Calculated formation energy, mean nearest-neighbour distance and band gap for crystals that contain fluorine

We calculated the formation energy, mean nearest-neighbour distance and band gap of 17 crystals that contain fluorine with PBE, using VASP, and collected the results in the table below.

```
crystal              formation energy (eV/atom)  mean nearest-neighbour distance (Å)  band gap (eV)
Rb2GeF6 (Fm-3m)                           -2.75                                2.120          5.944
BaSnF6 (R-3)                              -3.08                                2.081          5.531
BaMgF4 (P4/mmm)                           -3.46                                2.357          5.092
MgPb2F6 (P-3m1)                           -2.66                                2.297          4.566
Cs4RbBr2F3 (P4/mmm)                       -2.19                                3.368          4.021
MgCd3F8 (Immm)                            -2.50                                2.118          3.388
ZnF2 (fluorite)                           -2.16                                2.201          3.245
Cs3TiF7 (P4/mbm)                          -3.17                                2.330          3.062
RbAgGeF6 (P3m1)                           -2.27                                2.028          2.943
Rb2NiF6 (Fm-3m)                           -2.22                                2.092          1.735
Cs2NiF6 (Fm-3m)                           -2.23                                2.133          1.692
Li3Ag2F5 (Immm)                           -2.06                                2.082          1.271
Na2YTe2F (Cmmm)                           -1.67                                2.740          0.945
AlGaFe2F10 (C2/m)                         -2.55                                1.868          0.579
Cs2ZrI2F4 (P4/mmm)                        -2.34                                2.700          0.000
K2WCl2F4 (P4/mmm)                         -1.76                                2.455          0.000
MgZnGa4N4F4 (F-43m)                       -1.01                                2.001          0.000
```

The formation energy ranged from -3.46 eV/atom for BaMgF4 to -1.01 eV/atom for MgZnGa4N4F4. In general, a higher formation energy went together with a smaller band gap, although not in every case. The comparison of ZnF2 with AlGaFe2F10 ran counter to this: a formation energy of -2.16 eV/atom against -2.55 eV/atom came with a band gap of 3.245 eV against 0.579 eV, so the band gap of ZnF2 was larger. Despite a similar formation energy, -2.50 eV/atom for MgCd3F8 and -2.55 eV/atom for AlGaFe2F10, their band gap differed markedly, at 3.388 eV and 0.579 eV. As is common for PBE, the calculated band gaps were expected to fall below measured values.